## Films that contain aluminium: mean nearest-neighbour distance and surface energy

The following table gives mean nearest-neighbour distance and surface energy for 7 films that contain aluminium. These are calculated values, obtained with MACE at the MACE-MPA-0 level.

| crystal | crystal structure | film | mean nearest-neighbour distance (Å) | surface energy (J/m²) |
|---|---|---|---|---|
| TiAlN2(11-20) | R-3m | 8.7 Å | 1.995 | 2.21 |
| Al2CoCu(110) | P4/mmm | 8.2 Å | 2.453 | 1.48 |
| AlGaO3(10-11) | R-3 | 4.1 Å | 1.849 | 1.16 |
| Al4NiCu2(11-20) | R3m | 6.9 Å | 2.531 | 1.15 |
| MnAlCdCu(110) | P4mm | 6.0 Å | 2.597 | 1.15 |
| Zn2Al7(10-10) | P-31m | 12.7 Å | 2.779 | 0.80 |
| Al7Cu(110) | Pmmm | 11.4 Å | 2.740 | 0.73 |

Crystals whose surface energy is higher mostly show a smaller mean nearest-neighbour distance. TiAlN2(11-20) and AlGaO3(10-11) are an exception: the surface energy of TiAlN2(11-20) is higher (2.21 J/m² against 1.16 J/m²), but its mean nearest-neighbour distance of 1.995 Å is larger than that of AlGaO3(10-11) (1.849 Å).